What we had here were 18 crystals of three elements, and for each of them we calculated the Poisson's ratio and volume per atom with PET-OMat-S, using UPET.

| crystal | structure | Poisson's ratio | volume per atom (Å³) |
|---|---|---|---|
| TiCrN2 | Fd-3m | 0.289 | 9.145 |
| AlMo2N3 | R32 | 0.334 | 9.762 |
| Si3SnC4 | P-43m | 0.174 | 11.792 |
| Zr3HfN4 | P4/mmm | 0.271 | 12.014 |
| Co2RhRu | P3m1 | 0.277 | 12.593 |
| Ni2CuSn | Ama2 | 0.345 | 13.328 |
| CoCuAg | Imm2 | 0.362 | 13.635 |
| Mn2NiPt | Pmmm | 0.321 | 13.646 |
| CoPt3Si4 | Pm | 0.318 | 14.380 |
| TiIn3C3 | P6_3/mmc | 0.361 | 15.541 |
| Ti2ZnPd | P4mm | 0.315 | 15.676 |
| Nb2Al3Pt | P6_3/mmc | 0.242 | 15.858 |
| Ag2AuIr | Pmm2 | 0.409 | 16.789 |
| TaNbW2 | Cmm2 | 0.359 | 17.128 |
| CaAg3Pt2 | P6/mmm | 0.317 | 19.933 |
| Mn2FeTe3 | R32 | 0.194 | 21.595 |
| CdZnS2 | P-4m2 | 0.319 | 23.020 |
| Ga3SbAs2 | I-4m2 | 0.241 | 25.835 |

Put side by side, Poisson's ratio and volume per atom showed no clear relation for these crystals. Nb2Al3Pt had a Poisson's ratio of 0.242 and Ga3SbAs2 one of 0.241, nearly equal, yet the volume per atom of Nb2Al3Pt was 15.858 Å³ and that of Ga3SbAs2 was 25.835 Å³.